### Computed effective electron mass and volume per atom across crystals of space group Pmm2 that contain oxygen

Below are the effective electron mass and volume per atom for 10 crystals of space group Pmm2 that contain oxygen, calculated with PBEsol as implemented in the unnamed code.

| crystal | electron mass (mₑ) | volume per atom (Å³) |
|---|---|---|
| HfSnPb2O6 | 0.34 | 13.92 |
| Sr2ScNbO6 | 1.06 | 13.20 |
| Ba2SrHf3O9 | 0.47 | 14.19 |
| LaTaPb2O6 | 0.40 | 17.15 |
| BaZr2SnO6 | 0.79 | 14.51 |
| BaZr2GeO6 | 1.10 | 14.30 |
| RbScSeO | 0.42 | 26.14 |
| LaNbPb2S2O4 | 0.42 | 20.71 |
| HfSi3Ge2Sn2O16 | 0.30 | 9.91 |
| BaZr2PbO6 | 0.68 | 14.55 |

- RbScSeO has the largest volume per atom in the table at 26.14 Å³, while HfSi3Ge2Sn2O16 has the smallest at 9.91 Å³.
- Comparing the effective electron mass with the volume per atom row by row, no consistent pattern shows up.
- Taking only the 3 crystals that contain hafnium, the average volume per atom is 12.67 Å³, compared with 17.22 Å³ for those that do not.